The following table holds maximum atomic spin moment and gap between filled and empty levels of 10 oxygen-doped crystals, as computed with PBE in Quantum ESPRESSO.

```
crystal    crystal structure                                                                defect  max. spin moment of an atom (μB)  gap between filled and empty levels (eV)
BN                         –                                      O-doped, sheet, cell of 32 atoms                             0.025                                      0.00
B4P3N                  P-43m                                             O-doped, cell of 32 atoms                             0.142                                      0.00
Ge2SiN4                I-42d                                             O-doped, cell of 28 atoms                             0.112                                      0.00
Si5GeN8                  I-4                                             O-doped, cell of 28 atoms                             0.143                                      0.14
MgSiN2                   R3m                                             O-doped, cell of 28 atoms                             0.070                                      0.20
Na2HCl                  C2/m  O-doped, +0.5% biaxial strain in the (10-10) plane, cell of 36 atoms                             0.799                                      0.21
Na3Ag2Cl5               R-3m                                             O-doped, cell of 30 atoms                             0.815                                      0.27
MnCoF4                  Cmm2                                             O-doped, cell of 24 atoms                             4.138                                      0.34
CrF3                    R-3c                                             O-doped, cell of 32 atoms                             2.272                                      0.37
Ca3PbF8                Pm-3m                                             O-doped, cell of 24 atoms                             0.457                                      0.66
```

The gap between filled and empty levels and the maximum atomic spin moment tend to rise together here: a larger gap between filled and empty levels usually comes with a larger maximum atomic spin moment. O-doped MgSiN2 and O-doped B4P3N do not fit the tendency. With the larger gap between filled and empty levels (0.20 eV against 0.00 eV), O-doped MgSiN2 still has the smaller maximum atomic spin moment (0.070 μB against 0.142 μB). Mean maximum atomic spin moment: 2.289 μB for the 3 crystals that contain fluorine, 0.301 μB for all others. O-doped MnCoF4 has the largest maximum atomic spin moment in the table, at 4.138 μB, and O-doped BN the smallest, at 0.025 μB.